## Results for films that contain tin: density of states near the Fermi level and work function

Using LDA in VASP, we computed the density of states near the Fermi level and work function of 12 films that contain tin. The table summarizes these results. All structures had been relaxed with PBEsol before these calculations.

```json
[
  {"crystal": "Sn4S5(001)", "crystal structure": "I4/m", "film": "8.3 Å", "DOS within 0.2 eV of the Fermi level (states/eV per atom)": 0.465, "work function (eV)": 4.832},
  {"crystal": "FeSn(10-11)", "crystal structure": "–", "film": "8 Å, Sn at the surface", "DOS within 0.2 eV of the Fermi level (states/eV per atom)": 1.106, "work function (eV)": 4.723},
  {"crystal": "AuSn2(111)", "crystal structure": "fluorite", "film": "11.6 Å", "DOS within 0.2 eV of the Fermi level (states/eV per atom)": 0.417, "work function (eV)": 4.295},
  {"crystal": "MnSn2(101)", "crystal structure": "I4/mcm", "film": "4.1 Å", "DOS within 0.2 eV of the Fermi level (states/eV per atom)": 0.664, "work function (eV)": 4.508},
  {"crystal": "PdPt2Sn6(10-10)", "crystal structure": "P-3m1", "film": "15.7 Å", "DOS within 0.2 eV of the Fermi level (states/eV per atom)": 0.470, "work function (eV)": 4.603},
  {"crystal": "InPt2Sn(10-10)", "crystal structure": "–", "film": "7 Å, In at the surface", "DOS within 0.2 eV of the Fermi level (states/eV per atom)": 0.393, "work function (eV)": 4.262},
  {"crystal": "CrSn2(0001)", "crystal structure": "P6_422", "film": "5.0 Å", "DOS within 0.2 eV of the Fermi level (states/eV per atom)": 0.797, "work function (eV)": 4.333},
  {"crystal": "CuPtSn2(010)", "crystal structure": "Pnnm", "film": "7.0 Å", "DOS within 0.2 eV of the Fermi level (states/eV per atom)": 0.514, "work function (eV)": 4.382},
  {"crystal": "GeSn2C(100)", "crystal structure": "Pmn2_1", "film": "5.8 Å", "DOS within 0.2 eV of the Fermi level (states/eV per atom)": 0.643, "work function (eV)": 4.622},
  {"crystal": "Cu3Sn2Pb3(0001)", "crystal structure": "–", "film": "11 Å, Cu at the surface", "DOS within 0.2 eV of the Fermi level (states/eV per atom)": 0.526, "work function (eV)": 4.713},
  {"crystal": "TiSnSe(11-20)", "crystal structure": "P3m1", "film": "6.7 Å", "DOS within 0.2 eV of the Fermi level (states/eV per atom)": 0.831, "work function (eV)": 4.531},
  {"crystal": "CuAuSn2(11-20)", "crystal structure": "P-3m1", "film": "8.5 Å", "DOS within 0.2 eV of the Fermi level (states/eV per atom)": 0.439, "work function (eV)": 4.763}
]
```

The table gives no clear link between the work function and the density of states near the Fermi level. Averaged over the 3 crystals that contain platinum, the work function is 4.416 eV. The other crystals give a mean of 4.591 eV.